Calculated density, bulk modulus and elastic constant C44 for crystals of four elements

Below you will find 17 crystals of four elements. Their density, bulk modulus and elastic constant C44 were calculated with SevenNet-0, and SevenNet was the program used. Strictly speaking, the mean atomic mass is not a result of these calculations but a value that follows from the formula.

```
crystal	density (g/cm³)	mean atomic mass (u)	bulk modulus (GPa)	C44 (GPa)
Mg2ZnCuO4 (P-6m2)	4.4	30	132	70
YScAlN3 (P3m1)	4.8	34	207	106
NaLaTi2O6 (Fm-3m)	4.9	35	176	85
LaSc2TiO6 (P-3m1)	4.6	37	140	62
BeFeNiSi (F-43m)	6.5	38	194	66
LiGa2AgO4 (P3m1)	5.2	40	90	16
SrMoSnO6 (P312)	4.9	44	79	27
ScAlCd4O7 (P6_3/mmc)	5.6	49	117	18
K2TaVS6 (P4/mmm)	3.8	50	67	25
AlGa2SbP2 (P3m1)	4.2	58	65	21
Ba3Zr2TaO9 (P4/mmm)	6.8	61	155	70
AlGaCoRu (P4mm)	8.3	64	198	73
TaV2Co6Ni3 (R-3m)	9.8	68	222	51
WPb2TeO8 (I-4)	7.5	71	66	17
Mn3Ni2PtSb3 (P3m1)	8.5	94	104	22
Cs6IBrO2 (P4/mmm)	4.2	104	16	7
CoPdW8Si2 (P422)	15.8	141	262	69
```

Next, compare elastic constant C44 and bulk modulus. In this table, a higher elastic constant C44 usually goes along with a higher bulk modulus. Not every pair follows it. Compare Mg2ZnCuO4 and TaV2Co6Ni3: the elastic constant C44 of Mg2ZnCuO4 is 70 GPa, that of TaV2Co6Ni3 is 51 GPa, but for the bulk modulus we find 132 GPa for Mg2ZnCuO4 and 222 GPa for TaV2Co6Ni3, so the bulk modulus of Mg2ZnCuO4 is lower. Looking down the column, YScAlN3 has the highest elastic constant C44 in the table (106 GPa), while Cs6IBrO2 has the lowest (7 GPa).

Remember that some of these crystals exist only on paper, and calculations of this kind do not show whether all of them can be made.